We calculated the effective electron mass and band gap of 6 crystals that contain silicon with PBEsol, using GPAW 26.7.0. The results are given in the table. The mean atomic mass follows directly from the formula and was not calculated.

```
crystal	structure	electron mass (mₑ)	band gap (eV)	mean atomic mass (u)
SiCO4	P2_1	0.587	6.303	17.35
SiGe3O8	R-3	0.205	1.606	31.16
Hf2Si3C5	P3m1	0.739	1.121	50.13
SiGe2Sn3N8	C2/m	0.154	1.080	45.82
Si9Ge7	Pm	0.239	0.378	47.57
CdAg2SiSe4	Aem2	0.070	0.311	84.01
```

- Where the mean atomic mass is higher, the band gap is usually smaller.
- The tendency does not hold for Hf2Si3C5 and SiGe2Sn3N8. Although the mean atomic mass of Hf2Si3C5 is higher (50.13 u against 45.82 u), its band gap is larger (1.121 eV against 1.080 eV).
- The band gap ranges from 0.311 eV for CdAg2SiSe4 to 6.303 eV for SiCO4.